The table below lists the band gap, ionisation energy and electron affinity of 9 films with (001) faces, calculated with HSEsol in VASP 6.6.1. Before these calculations, the structures had been relaxed with r2SCAN.

```
crystal	crystal structure	film	band gap (eV)	ionisation energy (eV)	electron affinity (eV)
MgTe(001)	rock salt	17.9 Å	1.2	5.4	4.2
MgZnO2(001)	I4_1/amd	6.4 Å	2.8	5.5	2.7
YbS(001)	rock salt	8.5 Å	3.0	5.6	2.6
YWN3(001)	C2/c	11.6 Å	2.6	6.3	3.7
CaTiO3(001)	Pnma	8.0 Å	3.7	7.2	3.5
TiO2(001)	Pnma	4.5 Å	3.6	7.4	3.8
ScGaO3(001)	Pnma	10.0 Å	4.4	7.5	3.1
BeO(001)	P4_2/mnm	8.1 Å	7.0	8.3	1.3
Ta2O5(001)	C2/c	5.4 Å	4.1	8.6	4.5
```

At the top of the range in band gap sits BeO(001) with 7.0 eV, and at the bottom MgTe(001) with 1.2 eV. The band gap and the ionisation energy broadly follow each other in this table: where one is larger, the other is mostly higher. Compare MgZnO2(001) and YWN3(001): MgZnO2(001) has a larger band gap, 2.8 eV against 2.6 eV, and still its ionisation energy of 5.5 eV is lower than the 6.3 eV of YWN3(001). If we take only the 6 crystals that contain oxygen, the mean band gap is 4.3 eV, compared with 2.3 eV for the remaining ones.